The table lists band gap, density and volume per atom for 15 crystals that contain oxygen. All values were calculated with PBEsol in VASP. Measured band gaps are usually larger than those from PBEsol.

| crystal | structure | band gap (eV) | density (g/cm³) | volume per atom (Å³) |
|---|---|---|---|---|
| Al2Ga2SiO8 | Cm | 3.360 | 4.43 | 10.1 |
| ScFe2BiO6 | C2/m | 0.000 | 7.35 | 10.4 |
| NaScRu2O6 | I-42m | 0.000 | 5.59 | 10.9 |
| Ca2NbAlO6 | Fm-3m | 3.010 | 4.38 | 11.2 |
| Hf8BN3O4 | R-3m | 0.000 | 13.73 | 11.7 |
| LuYTaNbO8 | P2 | 3.538 | 7.75 | 11.9 |
| LaYSc2O6 | P3m1 | 3.256 | 5.39 | 12.7 |
| CeScO3 | P3m1 | 0.000 | 5.97 | 13.0 |
| Ba2YCu3O7 | Pmmm | 0.000 | 6.51 | 13.1 |
| Ca3NbVO8 | Cm | 3.503 | 3.65 | 13.7 |
| InI3O9 | P6_3 | 3.126 | 5.26 | 15.5 |
| In2O3 | C2/c | 1.206 | 5.25 | 17.6 |
| PaSO | half-Heusler | 0.000 | 8.75 | 17.7 |
| Zn2Ag4Si2S7O | P1 | 1.576 | 4.55 | 19.6 |
| Ba2SO | Pnnm | 2.024 | 5.10 | 26.3 |

Ba2SO has the largest volume per atom in the table, 26.3 Å³. Al2Ga2SiO8 has the smallest volume per atom, 10.1 Å³. Sorting by volume per atom does not put the density in any clear order. Density in g/cm³ equals 1.6605 times the mean atomic mass in u, divided by the volume per atom in Å³. For Hf8BN3O4 and LuYTaNbO8, the volume per atom is close (11.7 Å³, 11.9 Å³). The density is 13.73 g/cm³ for Hf8BN3O4 and 7.75 g/cm³ for LuYTaNbO8.